Computed volume per atom and density for crystals of four elements

The volume per atom and density given here for 12 crystals of four elements are results of PBEsol calculations run in VASP. The mean atomic mass is fixed by the formula of each crystal.

```
crystal               volume per atom (Å³)  mean atomic mass (u)  density (g/cm³)
Ta3Au2AsO13 (P-6)                     12.5                  64.2              8.5
La4Ag3AuSb8 (P-42m)                   25.5                 128.1              8.4
Ba4ZrHf3O12 (P4/mcc)                  14.4                  68.4              7.9
Ba2V3Tl5O12 (R-3m)                    16.2                  74.6              7.6
BaSrTi2O6 (P-1)                       12.2                  41.7              5.7
BaSrTi2O6 (P1)                        12.2                  41.7              5.7
PbHNO4 (P1)                           13.5                  40.9              5.0
Cu2ZnSnS4 (I-4)                       19.4                  54.9              4.7
Cs8Sn3Pb5Br24 (P1)                    39.5                 109.3              4.6
K4Mg3ZnF12 (P-1)                      12.8                  26.1              3.4
SrLi2SnS4 (I-42m)                     21.7                  43.6              3.3
H18C8N4O5 (C2)                         8.1                   7.2              1.5
```

In general, the volume per atom is larger where the mean atomic mass is higher. Compared with SrLi2SnS4, Ba4ZrHf3O12 goes against the tendency. Its mean atomic mass is higher (68.4 u against 43.6 u), but its volume per atom is smaller (14.4 Å³ against 21.7 Å³). The mean volume per atom is 26.9 Å³ for the 3 crystals that contain tin and 14.2 Å³ for the others.